# Point defects in crystals that contain lithium and their computed maximum gap near the Fermi level and maximum atomic spin moment

The table lists maximum gap near the Fermi level and maximum atomic spin moment for 12 point defects in crystals that contain lithium. All values were calculated with LDA in GPAW 26.7.0. These calculations start from structures already relaxed with PBEsol.

```
crystal    crystal structure                                            defect  max. gap near the Fermi level (eV)  max. spin moment of an atom (μB)
LiF                   I4/mmm  6.25% O, −1.6% biaxial strain in the (001) plane                               7.333                              0.48
LiBO2                  I-42d                                          12.5% Zn                               6.156                              0.12
LiCl               rock salt                        Pb-doped, cell of 32 atoms                               4.098                              0.19
LiH2N                    I-4        Li vacancy (4-fold site), cell of 31 atoms                               3.000                              0.07
LiTaGeO5                C2/c                      Ta vacancy, cell of 31 atoms                               2.611                              0.54
Li7NbO6                   R3                        Pb-doped, cell of 28 atoms                               2.429                              0.52
Li8CeO6                  R-3        Li vacancy (3-fold site), cell of 29 atoms                               2.383                              0.07
Li2TaSbO6                 R3                      Sb vacancy, cell of 39 atoms                               1.883                              0.58
LiAgCl2                  R3m                        Te-doped, cell of 28 atoms                               1.777                              0.28
RbLiS                 P4/nmm                        Sb-doped, cell of 24 atoms                               1.694                              0.25
LiAlO2              P4_12_12                        Co-doped, cell of 32 atoms                               1.640                              2.79
Li2S            antifluorite                  H interstitial, cell of 49 atoms                               1.571                              0.17
```

Between the maximum atomic spin moment and the maximum gap near the Fermi level, this table shows no clear connection.